**Calculated band gap and maximum zone-centre phonon frequency without LO shift of crystals of space group I4/mmm that contain bismuth**

The table lists the band gap and maximum zone-centre phonon frequency without LO shift of 6 crystals of space group I4/mmm that contain bismuth, which we calculate with PBE in VASP. We take the mean atomic mass from the formula, not from the calculations.

```
crystal   band gap (eV)  mean atomic mass (u)  max. phonon at Γ, no LO shift (cm⁻¹)
K5Ca2Bi3           0.00                    90                                 163.6
SrSnBi2            0.00                   156                                 118.7
PtBi2              0.00                   204                                  91.7
Bi2SeO2            0.40                   106                                 416.7
Ca4Bi2O            0.82                    85                                 296.1
Sr4Bi2O            0.90                   112                                 264.1
```

- The maximum zone-centre phonon frequency without LO shift ranges from 91.7 cm⁻¹ for PtBi2 to 416.7 cm⁻¹ for Bi2SeO2.
- Crystals with a higher mean atomic mass mostly have a lower maximum zone-centre phonon frequency without LO shift.
- The tendency does not hold for Bi2SeO2 and K5Ca2Bi3. Although Bi2SeO2 has the higher mean atomic mass of the two, 106 u against 90 u, its maximum zone-centre phonon frequency without LO shift of 416.7 cm⁻¹ is higher than the 163.6 cm⁻¹ of K5Ca2Bi3.